# Calculated maximum zone-centre phonon frequencies without LO shift for crystals that contain gallium

The numbers in this table are calculated, not measured: maximum zone-centre phonon frequencies without LO shift for 7 crystals that contain gallium, from rSCAN runs in VASP 6.6.1. For the mean atomic mass, the formula is all we need, so it isn't a result of the calculations.

| crystal | structure | max. phonon at Γ, no LO shift (cm⁻¹) | mean atomic mass (u) |
|---|---|---|---|
| GaBP2 | P-4m2 | 683.70 | 35.6 |
| AlGaAg2O4 | C2/m | 605.50 | 47.1 |
| GaInN2 | P-4m2 | 632.90 | 53.1 |
| GaInP2 | P3m1 | 360.90 | 61.6 |
| GaAs | wurtzite | 284.53 | 72.3 |
| GaInAs2 | P-4m2 | 247.96 | 83.6 |
| GaInSb2 | P-4m2 | 215.03 | 107.0 |

GaBP2 comes out with the highest maximum zone-centre phonon frequency without LO shift, 683.70 cm⁻¹. The lowest maximum zone-centre phonon frequency without LO shift belongs to GaInSb2, at 215.03 cm⁻¹. Mean atomic mass and maximum zone-centre phonon frequency without LO shift tend to move in opposite directions here: where the mean atomic mass is higher, the maximum zone-centre phonon frequency without LO shift is mostly lower. Compare GaInN2 with AlGaAg2O4: mean atomic mass is 53.1 u and 47.1 u, maximum zone-centre phonon frequency without LO shift is 632.90 cm⁻¹ and 605.50 cm⁻¹. So GaInN2 has the higher mean atomic mass but the higher maximum zone-centre phonon frequency without LO shift.